Films with (11-20) faces, calculated minimum direct gap and ionisation energy

Below are 8 films with (11-20) faces with their minimum direct gap and ionisation energy. Each value was computed in GPAW at the PBE level.

<table>
<tr><th>crystal</th><th>crystal structure</th><th>film</th><th>minimum direct gap (eV)</th><th>ionisation energy (eV)</th></tr>
<tr><td>LiCl(11-20)</td><td>wurtzite</td><td>11.8 Å</td><td>5.87</td><td>7.6</td></tr>
<tr><td>Zn2SeS(11-20)</td><td>–</td><td>8 Å, S at the surface</td><td>2.15</td><td>6.0</td></tr>
<tr><td>CdHg2Te2S(11-20)</td><td>P3m1</td><td>9.1 Å</td><td>0.93</td><td>5.3</td></tr>
<tr><td>Ga3SbAs2(11-20)</td><td>P3m1</td><td>4.2 Å</td><td>1.56</td><td>5.1</td></tr>
<tr><td>Ge2Sn(11-20)</td><td>P3m1</td><td>4.3 Å, H-capped</td><td>1.80</td><td>5.0</td></tr>
<tr><td>Si2Sn(11-20)</td><td>P-3m1</td><td>6.2 Å, H-capped</td><td>1.48</td><td>4.9</td></tr>
<tr><td>Si(11-20)</td><td>R-3</td><td>11.8 Å, H-capped</td><td>0.80</td><td>4.6</td></tr>
<tr><td>TiSiC2(11-20)</td><td>P3m1</td><td>6.5 Å</td><td>0.79</td><td>4.2</td></tr>
</table>

A higher ionisation energy usually goes with a larger minimum direct gap in this table. Compare CdHg2Te2S(11-20) and Ge2Sn(11-20). CdHg2Te2S(11-20) has the higher ionisation energy, 5.3 eV against 5.0 eV. Its minimum direct gap, 0.93 eV, is still smaller than the 1.80 eV of Ge2Sn(11-20). The minimum direct gap is largest for LiCl(11-20) and smallest for TiSiC2(11-20). The two values are 5.87 eV and 0.79 eV. Split the table by whether the crystals contain silicon. The 3 that do have a mean minimum direct gap of 1.02 eV. The others have 2.46 eV.